# A table of band gaps for crystals of space group R-3c

We calculated the band gaps of 13 crystals of space group R-3c with HSE06@PBE, using GPAW, and collected the results in the table. All structures had first been relaxed with a separate method, r2SCAN. Mean atomic masses were taken from the formulas, not from the calculations.

```
crystal    band gap (eV)  mean atomic mass (u)
NaNO3                5.2                  17.0
CaCO3                7.2                  20.0
AlF3                10.5                  21.0
CaSiO3               5.5                  23.2
ZnSiO3               4.6                  28.3
MgGeO3               4.4                  29.0
GaF3                 7.4                  31.7
Ca4PdO6              3.6                  33.0
CdCO3                4.6                  34.5
CdGeO3               2.7                  46.6
Li2Ta4O11            5.3                  53.7
In2O3                2.6                  55.5
Lu2Te3               1.8                 146.5
```

Start with the extremes: the band gap is largest for AlF3, at 10.5 eV, and smallest for Lu2Te3, at 1.8 eV. In most cases a crystal with a larger band gap than another has a lower mean atomic mass. One pair that goes against it is GaF3 (band gap 7.4 eV, mean atomic mass 31.7 u) and NaNO3 (band gap 5.2 eV, mean atomic mass 17.0 u). GaF3 has the larger band gap, yet its mean atomic mass is higher.